**On the band gap, effective electron mass and effective hole mass of crystals of three elements**

We calculated the band gap, effective electron mass and effective hole mass of 15 crystals of three elements with PBEsol+U, running VASP 6.6.1, and the values are set out in the table below. All structures used here had first been relaxed with PBEsol.

| crystal | structure | band gap (eV) | electron mass (mₑ) | hole mass (mₑ) |
|---|---|---|---|---|
| Zn5Te4Se | I-4 | 1.4 | 0.1 | 0.2 |
| Zn5Te3Se2 | R3m | 0.8 | 0.1 | 0.3 |
| LiCuS | P4_2/mmc | 1.1 | 0.2 | 0.3 |
| Cu4I3Br | P-43m | 1.7 | 0.2 | 0.4 |
| Zn7Se2S5 | I-4m2 | 2.2 | 0.2 | 0.4 |
| CrAuO2 | C2/m | 1.0 | 0.8 | 0.4 |
| Cu4IBr3 | P-43m | 1.5 | 0.2 | 0.5 |
| MgAl2Se4 | spinel | 1.7 | 0.4 | 0.6 |
| Sc3NO3 | R-3m | 1.8 | 0.6 | 0.8 |
| Al3NO3 | R-3m | 4.1 | 0.4 | 1.0 |
| MgTiO3 | Imma | 2.5 | 0.9 | 1.0 |
| Cu2AuCl3 | Cmc2_1 | 0.7 | 0.3 | 1.1 |
| CdTiO3 | Imma | 2.4 | 0.4 | 1.7 |
| NaCrO2 | C2/m | 2.7 | 1.0 | 2.2 |
| LiCrO2 | C2/m | 2.9 | 1.8 | 2.3 |

The values of the effective hole mass spanned the range between Zn5Te4Se, with 0.2 mₑ, and LiCrO2, with 2.3 mₑ. The effective hole mass and the effective electron mass went largely together: a larger effective hole mass usually came with a larger effective electron mass.

One exception was Cu2AuCl3: its effective hole mass was larger than that of CrAuO2 (1.1 mₑ against 0.4 mₑ), yet its effective electron mass, 0.3 mₑ, was smaller than the 0.8 mₑ of CrAuO2. Similarly, CdTiO3 showed a larger effective hole mass than MgTiO3 (1.7 mₑ and 1.0 mₑ, respectively) and nevertheless an effective electron mass that was smaller (0.4 mₑ and 0.9 mₑ). Crystals that contain chromium, of which there were 3, had a mean effective hole mass of 1.6 mₑ, compared with 0.7 mₑ for all others.